## Computed surface energy and mean nearest-neighbour distance, films with (110) faces

This table holds surface energy and mean nearest-neighbour distance of 9 films with (110) faces, each computed with PET-OMAD-S using UPET.

| crystal | crystal structure | film | surface energy (J/m²) | mean nearest-neighbour distance (Å) |
|---|---|---|---|---|
| ScPdSb(110) | half-Heusler | 11.1 Å | 1.32 | 2.6595 |
| AlRh(110) | CsCl type | 4.2 Å | 2.02 | 2.5323 |
| CuW(110) | P4/mmm | 11.2 Å | 2.70 | 2.5562 |
| ZrSi2(110) | Fddd | 4.4 Å | 1.91 | 2.4670 |
| Ti2Ag(110) | I4/mmm | 4.0 Å | 1.76 | 2.7279 |
| LuS(110) | rock salt | 9.4 Å | 0.75 | 2.6140 |
| HfC(110) | zinc blende | 14.1 Å | 2.00 | 2.1333 |
| LaIr2As2(110) | P4/nmm | 6.5 Å | 1.02 | 2.5816 |
| TaC(110) | rock salt | 4.7 Å | 3.58 | 2.1625 |

In most cases a higher surface energy comes with a smaller mean nearest-neighbour distance. Not every pair follows this. For CuW(110) the surface energy is 2.70 J/m², for ZrSi2(110) it is 1.91 J/m², yet the mean nearest-neighbour distance of CuW(110), at 2.5562 Å, is larger than the 2.4670 Å of ZrSi2(110). The mean nearest-neighbour distance ranges from 2.1333 Å for HfC(110) to 2.7279 Å for Ti2Ag(110).